For 6 crystals of space group C2/m, the table gives the band gap, density and volume per atom. These are calculated values, obtained with PBEsol in SIESTA. The mean atomic mass is not a calculated result. It follows directly from the chemical formula.

```
crystal    band gap (eV)  density (g/cm³)  volume per atom (Å³)  mean atomic mass (u)
OsSe4               0.00            7.775                21.620                101.22
RuSe4               0.00            6.537                21.184                 83.39
Pt2WSnS8            0.00            6.227                21.093                 79.10
LaCO                2.81            5.470                16.892                 55.64
Y2C3N6              2.26            3.594                12.511                 27.08
ZrHf2GeO8           1.79            8.501                10.562                 54.07
```

As a rough rule in this set, the larger the band gap, the lower the mean atomic mass, with some pairs breaking the pattern. A case that breaks the pattern is LaCO. Its band gap of 2.81 eV is larger than the 2.26 eV of Y2C3N6, and yet its mean atomic mass, at 55.64 u, is higher than the 27.08 u of Y2C3N6.